### Calculated surface energy, work function and density of states near the Fermi level of films that contain titanium

This section reports the surface energy, work function and density of states near the Fermi level of 13 films that contain titanium. The values were calculated with VASP, using PBE.

```
crystal         crystal structure    film  surface energy (J/m²)  work function (eV)  DOS within 0.2 eV of the Fermi level (states/eV per atom)
Ti2Ni(111)           antifluorite  10.1 Å                    1.4               2.947                                                       1.83
TiNiSi(001)                  Pnma   3.5 Å                    2.3               3.845                                                       1.17
TiAl6W(010)                  C2/m   3.8 Å                    1.9               4.296                                                       1.10
TiTaAl3Ag(010)               Amm2   4.0 Å                    1.7               3.982                                                       1.10
TiCu(101)                  P4/nmm   8.3 Å                    2.1               4.264                                                       1.03
TiNbGe2(010)                 Cmmm   4.8 Å                    0.9               3.775                                                       0.71
ZrTiNb2N4(010)               C2/m   6.3 Å                    2.5               3.312                                                       0.64
Zr2TiN3(10-10)              P-3m1   5.5 Å                    2.5               3.583                                                       0.57
TiVC2(11-20)                 R-3m   4.5 Å                    3.4               4.187                                                       0.57
Ti2CN(10-10)                 R-3m   3.5 Å                    2.6               3.242                                                       0.39
HfTiN2(010)                  Pmmn   6.6 Å                    1.4               2.450                                                       0.39
TiVO4(010)                   Cmmm  13.2 Å                    0.2               5.437                                                       0.37
ScTiN2(010)                  Pmmn   8.8 Å                    1.1               2.648                                                       0.21
```

The lowest density of states near the Fermi level was calculated for ScTiN2(010), 0.21 states/eV per atom, whereas Ti2Ni(111) reaches the highest density of states near the Fermi level in the set, 1.83 states/eV per atom. Within this set, the density of states near the Fermi level cannot be inferred from the work function in any clear way. Averaged over the 5 crystals that contain nitrogen, the density of states near the Fermi level is 0.44 states/eV per atom. For the remaining crystals the mean is 0.98 states/eV per atom.